For 12 crystals that contain zinc, the Debye temperature, effective electron mass and elastic constant C33 below were computed with r2SCAN using the unnamed plane-wave code.

\begin{tabular}{lrrrr}
\hline
crystal & structure & elastic Debye temperature (K) & electron mass (mₑ) & C33 (GPa) \\
\hline
ZnCd2Se2S & I-4m2 & 221 & 0.12 & 76.5 \\
Zn2SiSnP4 & I-4 & 425 & 0.40 & 128.1 \\
Zn3TeS2 & P3m1 & 300 & 0.17 & 126.0 \\
ZnO & P4\_2/mnm & 365 & 0.20 & 240.9 \\
Zn6Se5S & R3 & 288 & 0.14 & 130.6 \\
Zn2TeSe & R3m & 251 & 0.13 & 106.5 \\
Zn4TeSe3 & P3m1 & 262 & 0.13 & 119.3 \\
ZnSiP2 & I-42d & 519 & 0.35 & 148.2 \\
Zn5CdTe5S & P3m1 & 219 & 0.17 & 102.7 \\
ZnBe3Te2S2 & R3m & 389 & 0.40 & 149.9 \\
ZnSe & R3m & 279 & 0.13 & 124.7 \\
MgZnSe2 & P3m1 & 260 & 0.16 & 101.0 \\
\hline
\end{tabular}

Averaged over the 6 crystals that contain selenium, the effective electron mass is 0.14 mₑ, against 0.28 mₑ for the remainder. Broadly, effective electron mass and Debye temperature rise together, so a larger effective electron mass usually means a higher Debye temperature. Zn5CdTe5S goes against this: its effective electron mass is larger than that of ZnSe (0.17 mₑ against 0.13 mₑ), yet its Debye temperature is lower (219 K against 279 K).